This table covers 11 crystals of four elements. It shows the density, bulk modulus, minimum optical phonon frequency and transverse speed of sound of each. The values were computed with PBE, using the unnamed code.

\begin{tabular}{lrrrr}
\hline
crystal & density (g/cm³) & bulk modulus (GPa) & min. optical phonon at Γ (cm⁻¹) & transverse speed of sound (km/s) \\
\hline
Li2NbSbO6 (R-3) & 5.0 & 141.7 & 105 & 4.42 \\
NaLaZr2O6 (Cmmm) & 5.3 & 144.8 & -122 & 4.06 \\
NbCr2WN2 (P4/nmm) & 10.3 & 299.7 & 44 & 3.61 \\
CaTiSO2 (P3m1) & 3.5 & 112.4 & 163 & 3.50 \\
TiNbAl2Ru4 (R-3m) & 8.6 & 219.5 & 140 & 3.44 \\
Ga2InAs2P (P3m1) & 4.9 & 58.9 & 46 & 2.68 \\
HfPdWSi (Pmmm) & 12.8 & 185.1 & 89 & 2.36 \\
In4SbAsP2 (Amm2) & 5.0 & 49.2 & 37 & 2.24 \\
CsLiMoO4 (F-43m) & 3.2 & 31.8 & -65 & 1.92 \\
Sr2NbBiO6 (Amm2) & 4.0 & 39.1 & 58 & 1.79 \\
SrAg4PbO4 (C2) & 6.9 & 34.2 & 42 & 1.26 \\
\hline
\end{tabular}

The bulk modulus ranges from 31.8 GPa to 299.7 GPa. The low end is CsLiMoO4. The high end is NbCr2WN2. The transverse speed of sound mostly grows with the bulk modulus. A few crystals may break this pattern. TiNbAl2Ru4 and Li2NbSbO6 go against this tendency. TiNbAl2Ru4 has the higher bulk modulus, 219.5 GPa against 141.7 GPa. Yet its transverse speed of sound is lower, 3.44 km/s against 4.42 km/s. The mean bulk modulus is 175.0 GPa for the 4 crystals that contain niobium. It is 88.1 GPa for the others. A negative value in this table stands for an imaginary phonon frequency. An imaginary frequency means that the structure is not stable in this form.